Computed volume per atom, formation energy and density for a set of crystals that contain silicon

The table lists the calculated volume per atom, formation energy and density of 10 crystals that contain silicon. All values were obtained with PET-OMat-S+D3(BJ) in UPET 0.3.1.

\begin{tabular}{lrrr}
\hline
crystal & volume per atom (Å³) & formation energy (eV/atom) & density (g/cm³) \\
\hline
SiS2 (I-42d) & 21.341 & -0.7510 & 2.39 \\
MgSiN2 (Pna2\_1) & 10.577 & -1.3607 & 3.16 \\
Si3N4 (P31c) & 10.477 & -1.2786 & 3.18 \\
SiGeP2 (Cm) & 19.515 & -0.0666 & 3.46 \\
Si5GeN8 (Pm) & 10.761 & -1.0871 & 3.58 \\
Si4GeSnN8 (Pm) & 11.710 & -0.7939 & 4.21 \\
ZrHfSi2Ge2N8 (Pm) & 13.096 & -0.8815 & 5.28 \\
Hf3Si3P8 (C2) & 19.261 & -0.3587 & 5.34 \\
Si2GeSn3C4 (P1) & 15.162 & 0.4253 & 5.84 \\
HfPdSi (Pnma) & 15.736 & -1.0022 & 11.01 \\
\hline
\end{tabular}

The formation energy ranges from −1.3607 eV/atom for MgSiN2 to 0.4253 eV/atom for Si2GeSn3C4. Across the table, the volume per atom mostly increases with the formation energy. Si2GeSn3C4 and SiS2 depart from this tendency. The formation energy of Si2GeSn3C4 is higher (0.4253 eV/atom against −0.7510 eV/atom), but its volume per atom is smaller (15.162 Å³ against 21.341 Å³). A further exception concerns Si4GeSnN8 and HfPdSi: Si4GeSnN8 has the higher formation energy (−0.7939 eV/atom against −1.0022 eV/atom), yet its volume per atom is smaller (11.710 Å³ against 15.736 Å³). For the 5 crystals that contain nitrogen, the mean formation energy is −1.0804 eV/atom. The remaining entries average −0.3506 eV/atom.